For 12 crystals of space group P-4m2, the net spin moments per atom were obtained from PBE calculations in VASP 6.6.1 and are collected in the following table. No calculation is involved in the mean atomic mass, which is fixed by the formula of each compound. Whether all of these crystals can actually be prepared is not shown by calculations of this type, and some of them exist only as theoretical structures.

```json
[
  {"crystal": "Cr3SnO", "net moment per atom (μB)": 0.000, "mean atomic mass (u)": 58},
  {"crystal": "Sr8V3Rh2", "net moment per atom (μB)": 0.000, "mean atomic mass (u)": 82},
  {"crystal": "Ti3VO8", "net moment per atom (μB)": 0.081, "mean atomic mass (u)": 27},
  {"crystal": "Hf3VO8", "net moment per atom (μB)": 0.083, "mean atomic mass (u)": 60},
  {"crystal": "V2CoNiSi2", "net moment per atom (μB)": 0.120, "mean atomic mass (u)": 46},
  {"crystal": "La2MnCoSi2", "net moment per atom (μB)": 0.140, "mean atomic mass (u)": 75},
  {"crystal": "V2CoNiGe2", "net moment per atom (μB)": 0.152, "mean atomic mass (u)": 61},
  {"crystal": "Nb3Co8Mo", "net moment per atom (μB)": 0.288, "mean atomic mass (u)": 71},
  {"crystal": "Li2VS2", "net moment per atom (μB)": 0.596, "mean atomic mass (u)": 26},
  {"crystal": "Li2VSe2", "net moment per atom (μB)": 0.600, "mean atomic mass (u)": 45},
  {"crystal": "Li2VTe2", "net moment per atom (μB)": 0.600, "mean atomic mass (u)": 64},
  {"crystal": "FeCo3Pt4", "net moment per atom (μB)": 1.169, "mean atomic mass (u)": 127}
]
```

Within this set, the mean atomic mass and the net spin moment per atom appear to be unrelated. Averaged over the 3 crystals that contain lithium, the net spin moment per atom is 0.599 μB. For the rest of the table, the average is 0.226 μB.